Computed Young's modulus, elastic constant C44 and longitudinal speed of sound across crystals of three elements

The table below lists Young's modulus, elastic constant C44 and longitudinal speed of sound for 9 crystals of three elements, all calculated at the SevenNet-l3i5 level with SevenNet.

```
crystal                Young's modulus (GPa)  C44 (GPa)  longitudinal speed of sound (km/s)
VMnN2 (R-3m)                          247.07      105.1                                8.14
HfW2C3 (P-3m1)                        236.88       88.5                                5.50
ScAlO3 (R-3)                          234.37       94.7                                8.99
HfNiGe (half-Heusler)                 102.15       32.3                                4.29
Cr2CoPb (Heusler)                      82.82       48.8                                4.02
AlGaS3 (R-3)                           74.84       18.0                                5.98
ZrCrSb2 (P-3m1)                        74.76       65.2                                3.77
ThPdSn (half-Heusler)                  71.41       21.4                                3.60
NaBeAs (P6_3/mmc)                      61.67       11.0                                4.94
```

For elastic constant C44, the range runs from 11.0 GPa for NaBeAs up to 105.1 GPa for VMnN2. Crystals with a higher elastic constant C44 mostly have a higher Young's modulus as well, though not in every case. The trend does not hold for ZrCrSb2 and HfNiGe. Although ZrCrSb2 has the higher elastic constant C44 (65.2 GPa against 32.3 GPa), its Young's modulus is lower: 74.76 GPa against 102.15 GPa.